Below, the estimated Vickers hardness, Debye temperature, basal-plane lattice thermal conductivity at 300 K and linear thermal expansion coefficient at 300 K of 7 crystals of space group R3m are shown. These values were obtained from PBEsol calculations in VASP.

```
crystal  estimated Vickers hardness (GPa)  elastic Debye temperature (K)  basal-plane lattice thermal conductivity at 300 K (W/(m K))  linear thermal expansion at 300 K (×10⁻⁶/K)
AlN                                  18.1                            919                                                          229                                         3.12
InAlSb2                               3.7                            231                                                           14                                         4.96
Al4AsP3                               6.7                            484                                                           53                                         3.33
Al4Sb3P                               4.7                            312                                                           22                                         4.04
AlInAs2                               4.8                            293                                                           22                                         4.90
Si3Ge                                 9.0                            522                                                           73                                         3.59
AlInP2                                5.7                            375                                                           40                                         3.98
```

Of all entries, the basal-plane lattice thermal conductivity at 300 K of AlN is highest (229 W/(m K)). That of InAlSb2 is lowest (14 W/(m K)). A tendency is seen between estimated Vickers hardness and basal-plane lattice thermal conductivity at 300 K. Where the estimated Vickers hardness is higher, the basal-plane lattice thermal conductivity at 300 K is mostly higher too. A mean basal-plane lattice thermal conductivity at 300 K of 25 W/(m K) is obtained for the 3 crystals that contain indium. The remaining crystals give 94 W/(m K).